### The electron affinity and minimum direct gap of films with (010) faces

We report the calculated electron affinity and minimum direct gap of 13 films with (010) faces. All values come from r2SCAN runs in the unnamed plane-wave code.

```
crystal         crystal structure             film  electron affinity (eV)  minimum direct gap (eV)
Na5LiC6(010)                 Imm2           18.2 Å                   1.269                    3.638
Ge2SnC3(010)                 Imm2  5.0 Å, H-capped                   1.653                    2.936
Na3Ag2Cl5(010)               Immm            8.3 Å                   2.756                    2.762
Sc4AlN5(010)                 Immm            8.9 Å                   3.029                    0.766
GaInAsP(010)                   Cm            4.1 Å                   3.554                    2.219
SrAgBiSe3(010)             P2_1/m            6.3 Å                   3.784                    1.204
AlGaIn2P4(010)                 Cm            8.0 Å                   3.978                    1.964
ScInN2(010)                  C2/m            8.1 Å                   4.067                    0.189
Sc2TeS2(010)                 Immm           10.1 Å                   4.162                    1.702
Al2GaAsP2(010)               Imm2            9.8 Å                   4.459                    1.495
In3AsP2(010)                 Imm2            6.3 Å                   4.473                    1.261
In2O3(010)                   Pbcn            8.3 Å                   5.737                    0.787
Ag2O3(010)                   Fdd2           12.9 Å                   6.427                    0.520
```

- A larger minimum direct gap mostly goes with a smaller electron affinity.
- Sc2TeS2(010) departs from this trend: its minimum direct gap of 1.702 eV exceeds the 0.766 eV of Sc4AlN5(010), yet its electron affinity of 4.162 eV is larger than the 3.029 eV of Sc4AlN5(010).
- Among these crystals, the minimum direct gap of Na5LiC6(010) is largest, at 3.638 eV. That of ScInN2(010) is smallest, at 0.189 eV.